Each row of the table belongs to one of 11 films that contain vanadium and gives work function and density of states near the Fermi level, calculated with PBE in Quantum ESPRESSO 7.5. All structures come from an earlier relaxation with PBEsol, a different method.

| crystal | crystal structure | film | work function (eV) | DOS within 0.2 eV of the Fermi level (states/eV per atom) |
|---|---|---|---|---|
| VNi3(100) | I4/mmm | 8.7 Å | 4.7 | 1.1 |
| VNiPt(001) | – | 8 Å, Pt at the surface | 5.1 | 1.1 |
| VNi2(001) | Immm | 3.8 Å | 5.0 | 2.0 |
| KVSe2(001) | C2/c | 10.4 Å | 3.8 | 0.8 |
| VSi2(0001) | P6_422 | 10.6 Å | 4.1 | 0.9 |
| Ta2VC3(110) | I4/mmm | 6.5 Å | 3.6 | 0.5 |
| VNi2Si3(111) | – | 12 Å, V at the surface | 3.9 | 0.6 |
| VN(11-20) | wurtzite | 7.4 Å | 4.0 | 0.7 |
| Sr2VO4(001) | I4/mmm | 18.8 Å | 1.8 | 0.3 |
| TaVRu2(110) | P4/mmm | 8.3 Å | 4.7 | 1.1 |
| NbVS4(100) | Cmmm | 16.4 Å | 5.3 | 0.7 |

In most cases, the density of states near the Fermi level is higher where the work function is larger. Against the trend, the density of states near the Fermi level of NbVS4(100) (0.7 states/eV per atom) is lower than that of VNi3(100) (1.1 states/eV per atom), even though the work function of NbVS4(100) is larger, 5.3 eV against 4.7 eV. Looking at the density of states near the Fermi level alone, the range runs from 0.3 states/eV per atom for Sr2VO4(001) to 2.0 states/eV per atom for VNi2(001).